# Calculated change in volume per atom and distance to the site's neighbours for point defects in crystals that contain aluminium

This table covers 7 point defects in crystals that contain aluminium. Their change in volume per atom and distance to the site's neighbours come from GFN1-xTB calculations run in tblite.

```
crystal      crystal structure                      defect  change in volume (%)  mean distance to neighbours (Å)
Al2Ga3As5                 Imm2  Si-doped, cell of 30 atoms                   0.8                            2.366
Al5In2As4P3                R3m  Te-doped, cell of 42 atoms                   1.3                            2.639
GaAlAs2                    R3m  Mg-doped, cell of 28 atoms                   0.6                            2.524
AlGa2InAs4               P-4m2  Ge-doped, cell of 32 atoms                   0.1                            2.560
AlP                   wurtzite                    4.17% Te                   2.2                            2.654
AlGa2As3                  P3m1  Bi-doped, cell of 24 atoms                   5.0                            2.653
AlGa3AsP3                 Amm2  Pb-doped, cell of 32 atoms                   2.4                            2.765
```

Where the distance to the site's neighbours is larger, the change in volume per atom is usually larger too. Ge-doped AlGa2InAs4 and Si-doped Al2Ga3As5 run against this tendency: Ge-doped AlGa2InAs4 has the larger distance to the site's neighbours (2.560 Å against 2.366 Å), yet its change in volume per atom is smaller, 0.1 % against 0.8 %. The distance to the site's neighbours barely differs between Te-doped Al5In2As4P3 (2.639 Å) and Bi-doped AlGa2As3 (2.653 Å), while the change in volume per atom does: 1.3 % against 5.0 %. The 3 crystals that contain phosphorus have a mean distance to the site's neighbours of 2.686 Å, the others one of 2.526 Å.